### Results for crystals that contain oxygen: formation energy and mean nearest-neighbour distance

The table below lists the formation energy and mean nearest-neighbour distance of 13 crystals that contain oxygen, which I calculated with r2SCAN in VASP.

| crystal | formation energy (eV/atom) | mean nearest-neighbour distance (Å) |
|---|---|---|
| LaMnPO (P4/nmm) | −2.273 | 2.407 |
| ZrHfSnO6 (P3m1) | −3.065 | 2.185 |
| NaTiO2 (R-3m) | −2.732 | 2.133 |
| AgSbO3 (R-3c) | −1.124 | 2.065 |
| Ca2YRuO6 (C2/m) | −2.744 | 2.060 |
| HfNbO4 (P-42_1m) | −3.273 | 2.043 |
| Ta2CuO6 (P4_2/mnm) | −2.562 | 1.989 |
| La2TiGeO7 (Cmc2_1) | −3.239 | 1.977 |
| LiHf2AlO6 (Pmm2) | −3.181 | 1.959 |
| GeTe2O6 (P2_1/c) | −1.382 | 1.884 |
| Si3SnO8 (Pmmm) | −2.484 | 1.800 |
| ZrTiSi2O8 (P321) | −3.155 | 1.706 |
| VHO2 (Cmcm) | −2.020 | 1.613 |

The formation energy ranged from −3.273 eV/atom for HfNbO4 up to −1.124 eV/atom for AgSbO3. The mean nearest-neighbour distance did not follow the formation energy in any clear way here. For the 3 crystals that contain hafnium, the formation energy averaged −3.173 eV/atom, compared with −2.372 eV/atom for the remaining ones.